Work function, surface energy and density of states near the Fermi level computed for films that contain lithium

This section treats 18 films that contain lithium. The table gives their work function, surface energy and density of states near the Fermi level, each computed with PBEsol in GPAW 26.7.0.

```
crystal         crystal structure    film  work function (eV)  surface energy (J/m²)  DOS within 0.2 eV of the Fermi level (states/eV per atom)
CaLi2(10-10)             P6_3/mmc  10.6 Å                 2.8                  0.546                                                      0.768
LiFe6Ge4(0001)               R-3m  19.1 Å                 4.9                  1.730                                                      0.750
Li5Mg(10-10)                P-62m  13.7 Å                 3.0                  0.557                                                      0.548
LiTlGe(10-10)              P6_3mc   3.9 Å                 3.9                  0.768                                                      0.546
LiAl2Rh(110)              Heusler   8.5 Å                 3.8                  1.452                                                      0.437
Li2AlAg(110)                F-43m   6.6 Å                 3.8                  0.984                                                      0.422
LiMgSn(110)          half-Heusler  11.2 Å                 4.1                  0.351                                                      0.421
LiPb(110)               CsCl type  14.9 Å                 3.6                  0.546                                                      0.416
Li5In4(11-20)               P-3m1   7.1 Å                 4.0                  0.699                                                      0.372
LiPd2Bi(110)               P4/mmm   9.7 Å                 4.0                  0.486                                                      0.364
Li2InPd(110)                F-43m   4.5 Å                 3.7                  0.858                                                      0.359
LiZn(110)               CsCl type  17.2 Å                 3.4                  0.626                                                      0.344
Li2Pt3B(001)               P4_332   5.1 Å                 4.4                  1.724                                                      0.330
Li3GaIn(11-20)                R3m   9.0 Å                 3.8                  0.774                                                      0.310
Li7Sn2(100)                  Cmmm   9.7 Å                 2.9                  0.596                                                      0.227
Li2Au5(100)                  C2/m   4.7 Å                 4.9                  0.883                                                      0.225
Li4RhH4(001)                 I4/m   8.1 Å                 3.1                  0.714                                                      0.178
Li2AuP(0001)             P6_3/mmc  11.6 Å                 1.9                  0.447                                                      0.084
```

Knowing the work function of a crystal in this table tells little about its density of states near the Fermi level. For the density of states near the Fermi level, CaLi2(10-10) marks the upper end of the table at 0.768 states/eV per atom, and Li2AuP(0001) marks the lower end at 0.084 states/eV per atom.